## Table of surface energy and mean nearest-neighbour distance for films with (110) faces

Here we compare 15 films with (110) faces. For each one the table gives the surface energy and mean nearest-neighbour distance. The values come from r2SCAN calculations in VASP 6.6.1.

| crystal | crystal structure | film | surface energy (J/m²) | mean nearest-neighbour distance (Å) |
|---|---|---|---|---|
| AlN(110) | rock salt | 4.3 Å | 3.89 | 1.97 |
| NbAlRu2(110) | Heusler | 8.7 Å | 2.79 | 2.59 |
| TiRu2Sn(110) | Heusler | 8.8 Å | 2.21 | 2.59 |
| Al3Ru2(110) | I4/mmm | 8.7 Å | 2.21 | 2.52 |
| TiNbAl2Ru(110) | I4mm | 6.5 Å | 1.90 | 2.59 |
| TaAs(110) | I4_1md | 3.6 Å | 1.83 | 2.56 |
| TiO2(110) | I4_1/amd | 4.0 Å | 1.74 | 1.83 |
| TiCoBi(110) | half-Heusler | 6.3 Å | 1.59 | 2.48 |
| ZrTi2CN2(110) | I4mm | 6.5 Å | 1.51 | 2.10 |
| ScZn(110) | CsCl type | 9.3 Å | 1.48 | 2.86 |
| ZrTiN2(110) | P4/mmm | 11.0 Å | 1.45 | 2.16 |
| BSb(110) | zinc blende | 7.4 Å | 1.30 | 2.24 |
| LiRh2As(110) | Heusler | 8.3 Å | 1.10 | 2.50 |
| Li2InNi(110) | F-43m | 8.7 Å | 0.99 | 2.57 |
| BaO2(110) | I4/mmm | 8.0 Å | 0.49 | 1.89 |

At the top of the mean nearest-neighbour distance scale stands ScZn(110), with 2.86 Å. At the bottom stands TiO2(110), with 1.83 Å. In this table the surface energy and the mean nearest-neighbour distance show no clear relation.